Mean nearest-neighbour distance and density for a set of crystals of space group Ama2

This file holds mean nearest-neighbour distance and density for 16 crystals of space group Ama2. The values come from r2SCAN calculations run in the unnamed code.

| crystal | mean nearest-neighbour distance (Å) | density (g/cm³) |
|---|---|---|
| LiHS | 1.724 | 1.4 |
| ZnSiP2 | 2.253 | 3.4 |
| Al2SnO4 | 1.804 | 4.0 |
| CdCu2SiS4 | 2.214 | 4.1 |
| TiZnCu2Se2S2 | 2.322 | 4.7 |
| LiTaInP3 | 2.457 | 4.8 |
| CdCu2SiSe4 | 2.368 | 5.3 |
| Al2PbO4 | 1.830 | 5.4 |
| CdCu2SiO4 | 1.813 | 5.7 |
| LiTaGaP3 | 2.434 | 5.9 |
| In2HgTe4 | 2.803 | 6.1 |
| Ti2NiSn | 2.586 | 7.0 |
| VMnZn | 2.300 | 7.5 |
| NbV2As | 2.488 | 7.8 |
| Nb2VSn | 2.641 | 8.4 |
| MnZnW | 2.379 | 13.0 |

Sorting by mean nearest-neighbour distance roughly sorts by density too. Crystals with a larger mean nearest-neighbour distance mostly have a higher density. LiTaInP3 is an exception. Its mean nearest-neighbour distance is larger than that of VMnZn (2.457 Å against 2.300 Å). Yet its density is lower: 4.8 g/cm³ against 7.5 g/cm³. CdCu2SiSe4 and MnZnW are close in mean nearest-neighbour distance, with 2.368 Å and 2.379 Å. Still, their values of density are far apart, 5.3 g/cm³ and 13.0 g/cm³. Among these crystals, the density of MnZnW is highest, at 13.0 g/cm³. The density of LiHS is lowest, at 1.4 g/cm³. The 3 crystals that contain sulfur have a mean density of 3.4 g/cm³. The others have a mean of 6.5 g/cm³.